Crystals of space group Cm that contain selenium compared by band gaps

Tabulated are calculated band gaps (TPSS, VASP 6.6.1) for 6 crystals of space group Cm that contain selenium. All crystal structures had been relaxed with PBEsol prior to these calculations. The column of mean atomic mass follows directly from each formula.

```
crystal	mean atomic mass (u)	band gap (eV)
Sn2Sb2Se5	97.31	0.000
Ge2Bi2Te3Se2	122.66	0.227
MnHgSeS	91.64	0.353
Zn4HgSe2S3	71.62	0.426
Sn4Se3S5	72.67	0.690
Zn2SeS	60.45	1.875
```

The band gap ranges from 0.000 eV for Sn2Sb2Se5 to 1.875 eV for Zn2SeS. A higher mean atomic mass tends to go with a smaller band gap. An exception is Ge2Bi2Te3Se2: its mean atomic mass is higher than that of Sn2Sb2Se5 (122.66 u against 97.31 u), yet its band gap is larger (0.227 eV against 0.000 eV).